For 14 crystals of 5 elements, the band gaps below were calculated with HSE06@PBE in GPAW 26.7.0. The structures were relaxed beforehand with PBEsol. The mean atomic mass is not a calculated result but follows from the formula.

\begin{tabular}{lrrr}
\hline
crystal & structure & band gap (eV) & mean atomic mass (u) \\
\hline
RbKAlAgF6 & F-43m & 5.19 & 37 \\
CaLiHfNbO6 & F-43m & 4.46 & 41 \\
Zr2HfSi2GeN8 & Cm & 1.47 & 43 \\
CaLiNbPbO6 & F-43m & 3.84 & 44 \\
KBaZrNbO6 & F-43m & 4.22 & 46 \\
Na8Tl2Br2ClF7 & Pm & 1.61 & 46 \\
BaNaNbSnO6 & F-43m & 5.32 & 47 \\
Na8Tl2Br2Cl3F5 & Pm & 2.53 & 48 \\
Sr4Ta2AlGaO12 & P4/m & 4.86 & 50 \\
Cs4NaLiGa2Cl12 & R3m & 4.59 & 56 \\
Al3GaIn2As3P3 & Cm & 2.09 & 58 \\
BaSrZrHfO6 & P4\_2/mmc & 5.27 & 59 \\
AlGaAg2Se2S2 & C2 & 2.21 & 67 \\
CsKAgBiBr6 & F-43m & 2.04 & 97 \\
\hline
\end{tabular}

The band gap is largest for BaNaNbSnO6 (5.32 eV) and smallest for Zr2HfSi2GeN8 (1.47 eV). Knowing the band gap of a crystal in this table says little about its mean atomic mass. The band gap averages 4.66 eV over the 6 crystals that contain oxygen and 2.72 eV over all others.